Crystals with the Heusler structure and their calculated density of states near the Fermi level, net spin moment per atom and Fermi velocity

For 7 crystals with the Heusler structure, the following table gives the density of states near the Fermi level, net spin moment per atom and Fermi velocity as calculated with r2SCAN+rVV10 in VASP. Before these calculations, the crystal structures are relaxed with PBEsol.

| crystal | DOS within 0.2 eV of the Fermi level (states/eV per atom) | net moment per atom (μB) | mean Fermi velocity (×10⁵ m/s) |
|---|---|---|---|
| TbInAu2 | 0.54 | 1.53 | 6.62 |
| AlFeCo2 | 0.23 | 1.25 | 7.04 |
| MnPd2Sb | 0.33 | 1.12 | 6.61 |
| MnNi2Sn | 0.50 | 1.09 | 5.74 |
| MnNi2Sb | 0.48 | 1.05 | 4.98 |
| ZrCo2Sn | 0.19 | 0.50 | 5.22 |
| LaCeMg2 | 1.75 | 0.28 | 1.51 |

In most cases, a crystal with a higher Fermi velocity also has a larger net spin moment per atom. The tendency does not hold for AlFeCo2 and TbInAu2. With 7.04 ×10⁵ m/s against 6.62 ×10⁵ m/s, AlFeCo2 has the higher Fermi velocity, yet its net spin moment per atom is smaller: 1.25 μB against 1.53 μB. TbInAu2 has the largest net spin moment per atom in the table, 1.53 μB, and LaCeMg2 has the smallest, 0.28 μB.